For 8 point defects in crystals that contain tin we calculated the maximum atomic spin moment, distance to the site's neighbours and change in volume per atom with PBEsol, using the unnamed code, and the results are collected in the table below.

```
crystal     crystal structure                      defect  max. spin moment of an atom (μB)  mean distance to neighbours (Å)  change in volume (%)
ZnSi2SnO7                  C2  Sb-doped, cell of 33 atoms                              0.14                             2.00                  3.68
MgZnSn2O6                  R3  Cu-doped, cell of 40 atoms                              0.63                             2.06                 -0.15
SnO2                 I4_1/amd   N-doped, cell of 30 atoms                              0.68                             2.12                  0.71
Cu2ZnSnSe4                I-4  Re-doped, cell of 40 atoms                              0.55                             2.38                 -1.35
Sn                    diamond  Co-doped, cell of 32 atoms                              0.98                             2.45                 -2.70
MnCo2Sn               Heusler                    12.5% Ga                              3.19                             2.47                 -1.58
Cu3Sn                P6_3/mmc                    16.7% Mn                              3.35                             2.70                  1.83
Au5Sn                     R32  Co-doped, cell of 24 atoms                              1.86                             2.84                 -2.35
```

As a rule, though not in every case, the crystals with a larger maximum atomic spin moment are also those with a larger distance to the site's neighbours. A counterexample is Cu-doped MgZnSn2O6, whose maximum atomic spin moment (0.63 μB) is larger than that of Re-doped Cu2ZnSnSe4 (0.55 μB) but whose distance to the site's neighbours (2.06 Å) is smaller than the value for Re-doped Cu2ZnSnSe4 (2.38 Å). Of all the crystals listed, Co-doped Au5Sn has the largest distance to the site's neighbours (2.84 Å) and Sb-doped ZnSi2SnO7 the smallest (2.00 Å). For the 3 crystals that contain oxygen, the mean distance to the site's neighbours comes to 2.06 Å, and for the rest it comes to 2.57 Å.